The table below lists the density of states near the Fermi level and maximum atomic spin moment of 8 films with (111) faces that contain nickel, all calculated with LDA in FLEUR. The geometries were taken from an earlier relaxation with PBEsol.

```
crystal,crystal structure,film,DOS within 0.2 eV of the Fermi level (states/eV per atom),max. spin moment of an atom (μB)
Ni3W2Si4(111),–,"9 Å, W at the surface",1.008,0.000
Ni2Au3(111),–,"12 Å, Ni at the surface",1.630,0.576
Ni2Au(111),–,"7 Å, Ni at the surface",2.228,0.655
Ni(111),fcc,10.0 Å,1.797,0.670
Ni3Mo2Si4(111),–,"9 Å, Mo at the surface",1.105,0.908
Fe3Ni(111),Cu3Au type,4.0 Å,1.377,2.616
FeNi3(111),Cu3Au type,8.1 Å,0.897,2.802
MnNi3(111),Cu3Au type,8.1 Å,1.530,3.238
```

No consistent pattern links the maximum atomic spin moment to the density of states near the Fermi level among the crystals listed. The maximum atomic spin moment ranges from 0.000 μB for Ni3W2Si4(111) up to 3.238 μB for MnNi3(111).